### Calculated mean nearest-neighbour distance and minimum direct gap of crystals that contain gallium

Each of the 14 crystals that contain gallium in the table was calculated with r2SCAN+D4 in the unnamed plane-wave code, and the columns give the resulting mean nearest-neighbour distance and minimum direct gap.

\begin{tabular}{lrrr}
\hline
crystal & structure & mean nearest-neighbour distance (Å) & minimum direct gap (eV) \\
\hline
GaN & rock salt & 2.101 & 3.52 \\
Ga2O3 & C2/m & 1.857 & 3.13 \\
GaN & wurtzite & 1.939 & 2.42 \\
GaS & P6\_3/mmc & 2.326 & 2.27 \\
GaN & P6\_3/mmc & 1.902 & 1.97 \\
Ga2Se2S & Imm2 & 2.298 & 1.92 \\
GaAlP2 & I-42d & 2.358 & 1.89 \\
GaP & wurtzite & 2.349 & 1.77 \\
AlGa3As2P2 & R3m & 2.383 & 1.63 \\
GaInS2 & P6\_3mc & 2.429 & 1.51 \\
GaCuSiO4 & Cc & 1.692 & 1.27 \\
GaAlAs2 & P3m1 & 2.445 & 1.27 \\
GaIn3P4 & Pmm2 & 2.454 & 1.24 \\
GaIn2As2P & Cm & 2.456 & 0.64 \\
\hline
\end{tabular}

Crystals with a larger minimum direct gap mostly have a smaller mean nearest-neighbour distance, though not without exception. Against this tendency, GaS combines a larger minimum direct gap than GaCuSiO4 (2.27 eV against 1.27 eV) with a mean nearest-neighbour distance that is larger (2.326 Å against 1.692 Å). Averaged over the 3 crystals that contain indium, the minimum direct gap is 1.13 eV, compared with 2.10 eV for the rest. The largest minimum direct gap in the table belongs to GaN (rock salt) (3.52 eV), the smallest to GaIn2As2P (0.64 eV).